Here we give the band gap, density and volume per atom of 14 crystals that contain strontium. The values come from PBE calculations in VASP. The mean atomic mass comes from the formula alone, not from the calculations.

```
crystal      structure  band gap (eV)  mean atomic mass (u)  density (g/cm³)  volume per atom (Å³)
SrZrNb2O8           C2          3.113                 41.05             5.38                12.669
SrScGaO4          I4mm          3.078                 38.04             4.98                12.685
Sr3HfTi2O9      P4/mmm          1.750                 45.41             5.83                12.938
Sr2HfTiO6         P4/m          2.384                 49.76             6.30                13.121
Sr6ZnRu2O12       C2/m          0.000                 46.92             5.52                14.112
BaSrHf2O6         Amm2          3.631                 67.79             7.76                14.498
BaSrSnPbO6         I-4          0.476                 64.69             7.14                15.036
SrSnBi2O6          R32          0.685                 72.03             6.92                17.292
SrCuSO            Pmmm          0.000                 49.81             4.47                18.489
SrAg2Au3          Cmmm          0.000                149.04            11.25                22.003
SrCuBiS3          Cmcm          1.497                 76.05             5.47                23.083
SrTiSnPbS6       F-43m          0.000                 65.38             4.61                23.550
SrSnSe2          Fd-3m          1.482                 91.07             5.04                30.007
Sr2YInTe5       Cmc2_1          0.850                113.00             5.37                34.944
```

Of all crystals here, Sr2YInTe5 has the largest volume per atom. Its value is 34.944 Å³. The smallest volume per atom belongs to SrZrNb2O8, with 12.669 Å³. The table shows a trend. When the mean atomic mass is higher, the volume per atom is mostly larger too. Compare BaSrHf2O6 and SrCuSO: mean atomic mass 67.79 u and 49.81 u, volume per atom 14.498 Å³ and 18.489 Å³. Here the crystal with the higher mean atomic mass has the smaller volume per atom, against the trend. The volume per atom averages 14.538 Å³ over the 9 crystals that contain oxygen. Over the other crystals it averages 26.717 Å³.